# The band gap, mean nearest-neighbour distance, effective electron mass and density of crystals that contain zirconium

The table below lists the band gap, mean nearest-neighbour distance, effective electron mass and density of 8 crystals that contain zirconium, all calculated with PBE+D3(BJ) in VASP.

```
crystal       structure  band gap (eV)  mean nearest-neighbour distance (Å)  electron mass (mₑ)  density (g/cm³)
Zr5Se2S8          P-3m1           0.31                                 2.57                 0.6             4.32
Zr2HfSnS8            Cm           0.51                                 2.54                 0.5             4.62
ZrIN               R-3m           0.70                                 2.46                 0.9             6.23
Zr2Hf2SnS10       P-3m1           0.77                                 2.55                 0.6             4.96
ZrHfI2N2            R3m           0.78                                 2.45                 0.9             7.47
Zr2TiSnN4Cl4       Fmm2           1.32                                 2.20                 0.7             4.00
ZrV2H2O6          P-3m1           2.56                                 1.71                 1.5             3.01
ZrHfSi2O8          Pmm2           2.87                                 1.87                 0.4             5.69
```

Crystals with a larger mean nearest-neighbour distance tend to have a smaller band gap, though the rule is not without exceptions. Exceptions exist, and Zr2Hf2SnS10 and Zr2HfSnS8 provide one. Although Zr2Hf2SnS10 has the larger mean nearest-neighbour distance of the two, 2.55 Å against 2.54 Å, its band gap of 0.77 eV is larger than that of Zr2HfSnS8, 0.51 eV. It is useful to split the table. The 3 crystals that contain sulfur average 0.53 eV in band gap, while the others average 1.65 eV. Of all the crystals in the table, ZrHfSi2O8 has the largest band gap, 2.87 eV, and Zr5Se2S8 the smallest, 0.31 eV. Band gaps calculated with PBE+D3(BJ) are usually smaller than measured ones.